The table lists volume per atom and effective electron mass for 17 crystals that contain lithium. All values were calculated with PBE in Quantum ESPRESSO 7.5.

| crystal | structure | volume per atom (Å³) | electron mass (mₑ) |
|---|---|---|---|
| K4LiGaF8 | C2/m | 15.9 | 0.76 |
| Li4Zn4As3P | P-43m | 17.2 | 0.06 |
| K5LiF6 | P-3m1 | 17.9 | 0.57 |
| Li7InO4 | C2/m | 13.2 | 0.65 |
| CsLiH4SO5 | Cm | 13.3 | 1.18 |
| LiS | P6_3/mmc | 16.6 | 0.50 |
| Li4H3Cl | Pm-3m | 11.5 | 0.54 |
| CaLi2Si2O6 | R-3 | 13.5 | 0.52 |
| Li2ZnGe2O6 | P2 | 14.6 | 0.42 |
| Li2CuW2O8 | P-1 | 11.2 | 1.20 |
| NaLi3C2O6 | C2/m | 11.7 | 0.77 |
| Li2TaSbO6 | R-3 | 10.8 | 0.64 |
| Na2LiN3O6 | Imm2 | 12.9 | 4.47 |
| NaLiNb2O6 | Cmmm | 11.9 | 0.43 |
| NaLi3H4 | Pm-3m | 9.8 | 0.39 |
| Li3Sb | P6_3/mmc | 19.7 | 0.29 |
| CaLi2MgP2O8 | P-3 | 10.7 | 0.50 |

At 19.7 Å³, the volume per atom of Li3Sb is the largest in the table. The smallest is that of NaLi3H4, at 9.8 Å³. In this table, the volume per atom does not follow the effective electron mass in any clear way. The effective electron mass of K4LiGaF8 (0.76 mₑ) is close to that of NaLi3C2O6 (0.77 mₑ). Their volume per atom, however, is 15.9 Å³ and 11.7 Å³ respectively. The mean volume per atom is 12.4 Å³ for the 10 crystals that contain oxygen and 15.5 Å³ for all others.